This table gathers calculated values of band gaps for 10 crystals of space group R3m. The calculations used HSE06 and were run in the unnamed plane-wave code. All structures had been relaxed with r2SCAN before these calculations. Mean atomic masses are taken from the chemical formulas rather than from the calculations.

```json
[
  {"crystal": "CdS", "mean atomic mass (u)": 72.23, "band gap (eV)": 2.18},
  {"crystal": "VSiC2", "mean atomic mass (u)": 25.76, "band gap (eV)": 0.00},
  {"crystal": "HgS", "mean atomic mass (u)": 116.33, "band gap (eV)": 0.43},
  {"crystal": "MoSiC2", "mean atomic mass (u)": 37.01, "band gap (eV)": 0.00},
  {"crystal": "ZnS", "mean atomic mass (u)": 48.72, "band gap (eV)": 3.44},
  {"crystal": "TiN", "mean atomic mass (u)": 30.94, "band gap (eV)": 0.00},
  {"crystal": "LiGaO2", "mean atomic mass (u)": 27.17, "band gap (eV)": 2.52},
  {"crystal": "NbSiC2", "mean atomic mass (u)": 36.25, "band gap (eV)": 0.00},
  {"crystal": "Ga2In2AsP3", "mean atomic mass (u)": 67.12, "band gap (eV)": 1.27},
  {"crystal": "B4AsP3", "mean atomic mass (u)": 26.39, "band gap (eV)": 1.77}
]
```

The series ZnS 3.44 eV, CdS 2.18 eV, HgS 0.43 eV shows a band gap that decreases at every step down the group. No clear trend links the band gap to the mean atomic mass within this table. On average, the band gap is 0.00 eV for the 3 crystals that contain carbon and 1.66 eV for the others.